## Computed minimum optical phonon frequency and mean nearest-neighbour distance for a set of crystals that contain silicon

For 9 crystals that contain silicon, the minimum optical phonon frequency and mean nearest-neighbour distance were calculated with r2SCAN in VASP. The values are given below.

| crystal | min. optical phonon at Γ (cm⁻¹) | mean nearest-neighbour distance (Å) |
|---|---|---|
| LaIrSi3 (I4mm) | 116 | 2.542 |
| Au3Si (Fm-3m) | -89 | 2.820 |
| HfSiSe (P4/nmm) | 93 | 2.679 |
| HfSiC2 (R3m) | 141 | 1.965 |
| Si5Ge (P2/m) | 83 | 2.360 |
| Ca3SiSe (Imma) | -68 | 2.854 |
| SiSnSe (P4/nmm) | -36 | 2.733 |
| Si7Pb (Amm2) | 47 | 2.387 |
| Si3Ge5 (P-43m) | 95 | 2.410 |

The minimum optical phonon frequency of HfSiC2, 141 cm⁻¹, is the highest minimum optical phonon frequency in the table. At the other end stands Au3Si with -89 cm⁻¹. A larger mean nearest-neighbour distance tends to go with a lower minimum optical phonon frequency, though not in every case. Against the tendency, the minimum optical phonon frequency of LaIrSi3 is higher than that of Si5Ge (116 cm⁻¹ against 83 cm⁻¹), although LaIrSi3 has the larger mean nearest-neighbour distance (2.542 Å against 2.360 Å). Negative entries in the table of phonon frequencies denote imaginary frequencies. Where they occur, the structure is not stable in this form.